### Band gaps across a set of crystals of three elements

These 10 crystals of three elements are listed with their band gaps, which we calculated with HSE06 in VASP 6.6.1. Before these calculations, the structures had been relaxed with r2SCAN. The formula alone gives the mean atomic mass. It does not depend on the calculations.

| crystal | structure | band gap (eV) | mean atomic mass (u) |
|---|---|---|---|
| CuBiTe2 | R-3m | 0.00 | 132 |
| TaW2B6 | R-3m | 0.00 | 68 |
| BaSrSi | half-Heusler | 0.60 | 84 |
| V2Zn2O7 | C2/m | 3.41 | 31 |
| AlFeO3 | R3c | 3.12 | 26 |
| Cu2SnS3 | Imm2 | 0.52 | 57 |
| TiFe2Si | Heusler | 1.96 | 47 |
| GaIn3P4 | Pmm2 | 1.57 | 67 |
| LiV2O5 | Pmmn | 1.00 | 24 |
| Al4GeO8 | C2/m | 5.94 | 24 |

On the whole, the crystals with a higher mean atomic mass are the ones with a smaller band gap. Compare V2Zn2O7 and LiV2O5. The mean atomic mass of V2Zn2O7 is higher (31 u against 24 u), but its band gap is larger (3.41 eV against 1.00 eV). The mean band gap is 3.37 eV for the 4 crystals that contain oxygen and 0.78 eV for all the others.